### Table of formation energy and volume per atom for crystals that contain oxygen

The table below lists the formation energy and volume per atom of 6 crystals that contain oxygen, calculated with SevenNet-l3i5+D3(BJ) in SevenNet. The mean atomic mass in the table is not a result of the calculations. It follows directly from the chemical formula.

| crystal | structure | formation energy (eV/atom) | mean atomic mass (u) | volume per atom (Å³) |
|---|---|---|---|---|
| KBe2BO3F2 | R-3c | −2.881 | 17.1 | 11.81 |
| ZrTi3O8 | P1 | −3.117 | 30.2 | 10.46 |
| AlAgO2 | Pna2_1 | −1.909 | 41.7 | 12.84 |
| HfSn3O8 | Immm | −2.207 | 55.2 | 12.47 |
| Y2BiSbO7 | Imma | −2.459 | 56.4 | 13.95 |
| LaLuO3 | P3m1 | −3.566 | 72.4 | 14.39 |

If you sort the crystals by formation energy, the mean atomic mass column shows no clear pattern.